For this part of the report we calculated the ionisation energy and minimum direct gap of 17 films that contain sodium using HSE06@PBE in GPAW 26.7.0, and the results are collected in the table. Before these calculations, the crystal structures had been relaxed with r2SCAN.

| crystal | crystal structure | film | ionisation energy (eV) | minimum direct gap (eV) |
|---|---|---|---|---|
| NaHO(010) | P2_1/m | 5.1 Å | 5.635 | 4.09 |
| NaLuS2(11-20) | R-3m | 7.7 Å | 5.808 | 3.67 |
| Na4ZnCdS4(001) | I222 | 16.3 Å | 5.558 | 3.12 |
| Na3Sb(110) | Fm-3m | 10.7 Å | 3.556 | 0.76 |
| NaReO4(001) | I4_1/a | 5.8 Å | 9.212 | 5.41 |
| RbNaF2(110) | P4/mmm | 13.2 Å | 7.258 | 6.45 |
| Na3PN2O6(010) | Imm2 | 5.2 Å | 6.384 | 4.37 |
| NaLiSiH6(110) | F-43m | 5.0 Å | 5.639 | 3.35 |
| NaTaN2(11-20) | R-3m | 6.2 Å | 4.611 | 2.67 |
| Na3SbS4(001) | I-43m | 17.8 Å | 6.897 | 3.10 |
| NaSbO3(11-20) | R-3 | 8.0 Å | 8.249 | 3.71 |
| NaYS2(11-20) | R-3m | 8.0 Å | 5.677 | 3.60 |
| KNaTe(001) | Pnma | 13.9 Å | 4.005 | 2.54 |
| Na2Se(110) | antifluorite | 4.8 Å | 5.018 | 3.01 |
| NaNO2(100) | Imm2 | 7.1 Å | 6.854 | 4.59 |
| NaBiF4(11-20) | R-3m | 8.0 Å | 7.566 | 5.85 |
| NaCl(001) | rock salt | 5.6 Å | 7.862 | 6.40 |

Most of the time, the crystals whose ionisation energy is higher are also the ones whose minimum direct gap is larger. Na3SbS4(001) and NaHO(010) depart from this pattern. The ionisation energy is higher for Na3SbS4(001) (6.897 eV) than for NaHO(010) (5.635 eV), yet the minimum direct gap of Na3SbS4(001), at 3.10 eV, is smaller than the 4.09 eV found for NaHO(010).